## Table of minimum direct gap, surface energy and electron affinity for films with (100) faces

Here we list 9 films with (100) faces together with their minimum direct gap, surface energy and electron affinity. The values are results of PBE calculations that we run in VASP.

| crystal | crystal structure | film | minimum direct gap (eV) | surface energy (J/m²) | electron affinity (eV) |
|---|---|---|---|---|---|
| SiO2(100) | P4_32_12 | 10.2 Å | 2.2 | 1.93 | 4.93 |
| HfSnO4(100) | C2/m | 5.3 Å | 1.7 | 1.16 | 4.48 |
| TiO2(100) | Pbcn | 9.2 Å | 2.4 | 1.08 | 5.39 |
| ZnSnO3(100) | C2/m | 10.4 Å | 1.6 | 0.91 | 5.16 |
| Al2Ga3As5(100) | Imm2 | 4.1 Å | 1.7 | 0.50 | 3.64 |
| Pb6Te2SeS3(100) | C2/m | 19.8 Å | 0.5 | 0.31 | 4.04 |
| Pb5Te4Se(100) | C2/m | 13.2 Å | 0.9 | 0.29 | 3.90 |
| PbSbBrO2(100) | I4mm | 7.9 Å | 2.0 | 0.29 | 3.55 |
| Zn4CdTe5(100) | I-4m2 | 4.4 Å | 2.1 | 0.18 | 3.23 |

At the top of the range for surface energy stands SiO2(100) with 1.93 J/m². At the bottom stands Zn4CdTe5(100) with 0.18 J/m². Crystals with a larger electron affinity mostly have a higher surface energy as well. One departure is seen for TiO2(100), whose electron affinity of 5.39 eV is larger than the 4.93 eV of SiO2(100), while its surface energy of 1.08 J/m² is lower than the 1.93 J/m² of SiO2(100). A further case is ZnSnO3(100), which has a larger electron affinity than HfSnO4(100) (5.16 eV and 4.48 eV) but a surface energy that is lower than the one for HfSnO4(100) (0.91 J/m² versus 1.16 J/m²). The 5 crystals that contain oxygen have a mean surface energy of 1.07 J/m², the others one of 0.32 J/m².